For 13 indium-doped crystals that contain germanium, the change in volume per atom and distance to the site's neighbours were calculated with r2SCAN using the unnamed plane-wave code, and the results are given below.

```
crystal,crystal structure,defect,change in volume (%),mean distance to neighbours (Å)
Si3GeO8,P2/m,"In-doped, cell of 48 atoms",3.802,2.0489
MgGeO3,R-3,"In-doped, cell of 40 atoms",3.450,2.2051
Si2Ge,Cm,"In-doped, cell of 24 atoms",2.492,2.5463
Si6GeC5,Pmm2,"In-doped, cell of 48 atoms",2.172,2.1872
SiGe6C,P3m1,"In-doped, cell of 32 atoms",1.385,2.5274
SiGe9,I-4m2,"In-doped, cell of 50 atoms",1.208,2.5795
Li2CdGeSe4,I-42m,"In-doped, cell of 40 atoms",0.871,2.6453
SiGe7,P3m1,"In-doped, cell of 72 atoms",0.708,2.5488
K2GeSnSb2,P3m1,"In-doped, cell of 48 atoms",-0.001,2.9114
GeSn,Imm2,"In-doped, cell of 30 atoms",-0.110,2.6389
Si2Ge3Sn,P3m1,"In-doped, cell of 48 atoms",-0.156,2.5669
Zn2GeSnAs4,I-4,"In-doped, cell of 40 atoms",-0.182,2.6117
Si3Ge6SnPb2,P31m,"In-doped, cell of 36 atoms",-0.789,2.5857
```

The largest distance to the site's neighbours in the table belongs to In-doped K2GeSnSb2 (2.9114 Å), the smallest to In-doped Si3GeO8 (2.0489 Å). Crystals with a larger change in volume per atom mostly have a smaller distance to the site's neighbours, though not without exception. Against this tendency, In-doped Li2CdGeSe4 combines a larger change in volume per atom than In-doped Si2Ge3Sn (0.871 % against −0.156 %) with a distance to the site's neighbours that is larger (2.6453 Å against 2.5669 Å). A further exception is In-doped K2GeSnSb2, which has a larger change in volume per atom than In-doped Si3Ge6SnPb2 (−0.001 % against −0.789 %) but a larger distance to the site's neighbours (2.9114 Å against 2.5857 Å). The mean distance to the site's neighbours is 2.6629 Å among the 5 crystals that contain tin and 2.4111 Å among the others.